The following table contains substitution energy and gap between filled and empty levels for 17 point defects in crystals that contain oxygen. The values were calculated with the unnamed plane-wave code at the HSE06 level.

<table>
<tr><th>crystal</th><th>crystal structure</th><th>defect</th><th>substitution energy (eV)</th><th>gap between filled and empty levels (eV)</th></tr>
<tr><td>PbTiO3</td><td>P4mm</td><td>Sc-doped, cell of 40 atoms</td><td>−3.9</td><td>0.7</td></tr>
<tr><td>BaLa2PdO5</td><td>P4/mbm</td><td>Fe-doped, cell of 36 atoms</td><td>−1.3</td><td>3.3</td></tr>
<tr><td>BaY2O4</td><td>spinel</td><td>Ca-doped, cell of 56 atoms</td><td>−0.4</td><td>4.9</td></tr>
<tr><td>Al4Bi2O9</td><td>Pbam</td><td>Sb-doped, cell of 30 atoms</td><td>−0.3</td><td>4.0</td></tr>
<tr><td>Bi2SeO2</td><td>I4/mmm</td><td>Fe-doped, cell of 25 atoms</td><td>0.1</td><td>1.1</td></tr>
<tr><td>Zn2BiSbO6</td><td>R-3</td><td>F-doped, cell of 30 atoms</td><td>0.3</td><td>0.0</td></tr>
<tr><td>LiO</td><td>P6_3/mmc</td><td>Na-doped, cell of 72 atoms</td><td>0.9</td><td>4.6</td></tr>
<tr><td>Li2O</td><td>Pnma</td><td>Ni-doped, cell of 48 atoms</td><td>2.6</td><td>4.2</td></tr>
<tr><td>Ba2SnO4</td><td>I4/mmm</td><td>Pb-doped, cell of 35 atoms</td><td>2.9</td><td>3.9</td></tr>
<tr><td>SnO2</td><td>P4_2/mnm</td><td>Te-doped, cell of 24 atoms</td><td>3.5</td><td>1.8</td></tr>
<tr><td>Li7TaO6</td><td>R3</td><td>Se-doped, cell of 56 atoms</td><td>4.2</td><td>4.7</td></tr>
<tr><td>In2Si2O7</td><td>Fd-3m</td><td>Ga-doped, cell of 44 atoms</td><td>5.3</td><td>0.0</td></tr>
<tr><td>GeO2</td><td>P3_121</td><td>Zn-doped, cell of 27 atoms</td><td>6.1</td><td>1.7</td></tr>
<tr><td>Sc2O3</td><td>C2/m</td><td>Sn-doped, cell of 30 atoms</td><td>7.7</td><td>0.0</td></tr>
<tr><td>HfO2</td><td>P4_2/nmc</td><td>Fe-doped, cell of 48 atoms</td><td>8.1</td><td>2.1</td></tr>
<tr><td>ZrO2</td><td>P4_2/nmc</td><td>Re-doped, cell of 48 atoms</td><td>8.3</td><td>1.9</td></tr>
<tr><td>Ca2Ta2O7</td><td>Fd-3m</td><td>P-doped, cell of 44 atoms</td><td>8.3</td><td>1.2</td></tr>
</table>

When the 3 crystals that contain bismuth are taken separately, their mean substitution energy is 0.0 eV, against 3.7 eV for all others. The values in the table give no indication of a clear link between the gap between filled and empty levels and the substitution energy.

Only neutral defects are considered, and the energies are stated for exchange of atoms with the pure elements.